## A comparison of distance to the site's neighbours and substitution energy in point defects in crystals that contain mercury

Using VASP with PBEsol, the distance to the site's neighbours and substitution energy were calculated for 11 point defects in crystals that contain mercury, and the results are collected in the table below.

\begin{tabular}{lrrrr}
\hline
crystal & crystal structure & defect & mean distance to neighbours (Å) & substitution energy (eV) \\
\hline
Cd5HgTe3S3 & P3m1 & Sb-doped, cell of 36 atoms & 2.739 & 1.429 \\
MgHg2Te2S & P3m1 & Ga-doped, cell of 24 atoms & 2.286 & 1.231 \\
K2Hg2BiSb & P-6m2 & Ag-doped, cell of 24 atoms & 2.732 & 0.546 \\
Cd3HgSe4 & P3m1 & Al-doped, cell of 32 atoms & 2.455 & -0.001 \\
Hg2AsI & R3m & Te-doped, cell of 28 atoms & 2.847 & -0.084 \\
CdHgTeSe & R3m & Br-doped, cell of 28 atoms & 3.025 & -0.171 \\
HgPd & P4/mmm & Al-doped, cell of 32 atoms & 2.816 & -1.113 \\
Cd3Hg3SeS5 & P3m1 & Al-doped, cell of 36 atoms & 2.303 & -1.590 \\
HgPt3 & Cu3Au type & Ga-doped, cell of 32 atoms & 2.765 & -1.755 \\
K2HgO2 & I4/mmm & Al-doped, cell of 25 atoms & 1.693 & -2.172 \\
Cu10Hg2Sb4S13 & I-42m & Ca-doped, cell of 29 atoms & 2.721 & -2.765 \\
\hline
\end{tabular}

Comparing the substitution energy with the distance to the site's neighbours does not show a clear pattern in this table.

The defects are neutral, and their energies are given for atoms exchanged with the pure elements.